Computed formation energy, Debye temperature and minimum optical phonon frequency for crystals of space group Pm

The table lists formation energy, Debye temperature and minimum optical phonon frequency for 19 crystals of space group Pm, all computed with SevenNet-0 in SevenNet.

\begin{tabular}{lrrr}
\hline
crystal & formation energy (eV/atom) & elastic Debye temperature (K) & min. optical phonon at Γ (cm⁻¹) \\
\hline
InAg7AuSn & 0.019 & 128 & 28.2 \\
CuPb3Te2Se2 & -0.339 & 146 & 23.1 \\
Cd4Te2SeS & -0.535 & 146 & 25.7 \\
InBSbAs & 0.172 & 149 & 20.4 \\
Al5CoCuPt2Ir & -0.779 & 177 & 43.6 \\
Be7HgTe8 & -0.345 & 198 & 27.0 \\
Ga3In3SbAs5 & -0.242 & 210 & 42.2 \\
NiPtIr2Ge4 & -0.404 & 210 & 45.0 \\
Al4NiPtIr2 & -0.869 & 247 & 68.4 \\
Ni2Pd2SiGe3 & -0.426 & 249 & 67.0 \\
CoPdPt2Si4 & -0.620 & 268 & 61.0 \\
Ni4Pt3IrSi8 & -0.595 & 271 & 55.3 \\
HfTiW2Si4 & -0.532 & 272 & 71.3 \\
CaZn2CdO4 & -1.696 & 287 & 64.0 \\
Zr4Pt3RuSi4 & -1.103 & 291 & 69.4 \\
Zr3PtSi4 & -0.768 & 296 & 80.3 \\
Al6Sb2AsP3 & -0.424 & 334 & 50.5 \\
Si3Ge2SnC2 & 0.290 & 369 & 75.8 \\
ZrHfTi2Si4 & -0.835 & 421 & 111.8 \\
\hline
\end{tabular}

A higher minimum optical phonon frequency usually goes with a higher Debye temperature. Al4NiPtIr2 breaks the pattern relative to Al6Sb2AsP3, with a higher minimum optical phonon frequency (68.4 cm⁻¹ vs 50.5 cm⁻¹) but a lower Debye temperature (247 K vs 334 K). The Debye temperature averages 336 K over the 3 crystals that contain zirconium and 229 K over the rest.